# Band gap, surface energy and ionisation energy computed for films with (110) faces

The following table gives calculated values of band gap, surface energy and ionisation energy for 9 films with (110) faces. All calculations used PBEsol and were run in VASP.

| crystal | crystal structure | film | band gap (eV) | surface energy (J/m²) | ionisation energy (eV) |
|---|---|---|---|---|---|
| AlN(110) | rock salt | 17.2 Å | 1.23 | 3.42 | 4.58 |
| BN(110) | zinc blende | 6.4 Å | 2.13 | 3.19 | 6.57 |
| Mg4ZnO5(110) | C2/m | 11.3 Å | 1.84 | 2.40 | 5.09 |
| Ba2MgSO6(110) | Fm-3m | 8.2 Å | 1.15 | 1.07 | 5.04 |
| Y2Sc2InN5(110) | I4mm | 4.7 Å | 0.63 | 1.01 | 3.21 |
| BaTe(110) | rock salt | 4.9 Å | 2.27 | 0.47 | 4.44 |
| NaBr(110) | rock salt | 8.4 Å | 3.69 | 0.29 | 6.04 |
| Cs2SnCl6(110) | Fm-3m | 3.7 Å | 3.14 | 0.12 | 7.01 |
| Na3Cu2F5(110) | I4/mmm | 9.5 Å | 0.60 | 0.06 | 4.04 |

The band gap and the ionisation energy tend to rise together: where the band gap is larger, the ionisation energy is usually higher too. An exception: BaTe(110) has a larger band gap than Mg4ZnO5(110) (2.27 eV and 1.84 eV), but the ionisation energy of BaTe(110), 4.44 eV, is lower than that of Mg4ZnO5(110), 5.09 eV. The largest band gap in the table belongs to NaBr(110), with 3.69 eV. The smallest belongs to Na3Cu2F5(110), with 0.60 eV.